For 9 films that contain oxygen we now have mean nearest-neighbour distance and surface energy, calculated at the rigid-ion Morse level in LAMMPS 22 Jul 2025. They are all in the table.

| crystal | crystal structure | film | mean nearest-neighbour distance (Å) | surface energy (J/m²) |
|---|---|---|---|---|
| Al4GeO8(001) | C2/m | 15.1 Å | 1.7494 | 2.408 |
| Zn2SiO4(010) | Pbam | 4.7 Å | 1.8264 | 1.730 |
| ZrGe2O6(10-10) | P-31m | 12.7 Å | 1.8481 | 2.278 |
| TiGeO4(100) | Cmmm | 12.8 Å | 1.8554 | 1.841 |
| ZnO(10-10) | wurtzite | 8.4 Å | 1.9236 | 1.223 |
| Mg2ZnO3(10-10) | P-3m1 | 5.1 Å | 1.9277 | 2.284 |
| Sr2TiO4(001) | I4/mmm | 12.5 Å | 2.1512 | 0.679 |
| Ba2SnO4(001) | I4/mmm | 13.3 Å | 2.2689 | 0.619 |
| CaO(110) | rock salt | 5.1 Å | 2.3540 | 1.484 |

The surface energy runs from 0.619 J/m² for Ba2SnO4(001) up to 2.408 J/m² for Al4GeO8(001). There is a general tendency for a higher surface energy to come with a smaller mean nearest-neighbour distance. Compare Mg2ZnO3(10-10) with Zn2SiO4(010): surface energy is 2.284 J/m² and 1.730 J/m², mean nearest-neighbour distance is 1.9277 Å and 1.8264 Å. So Mg2ZnO3(10-10) has the higher surface energy but the larger mean nearest-neighbour distance. Same story for CaO(110) versus Sr2TiO4(001). The surface energy of CaO(110) is higher, 1.484 J/m² compared with 0.679 J/m², but its mean nearest-neighbour distance is larger, at 2.3540 Å against 2.1512 Å for Sr2TiO4(001). Among the crystals, 3 contain germanium. Their mean surface energy is 2.176 J/m², against 1.337 J/m² for the remaining ones.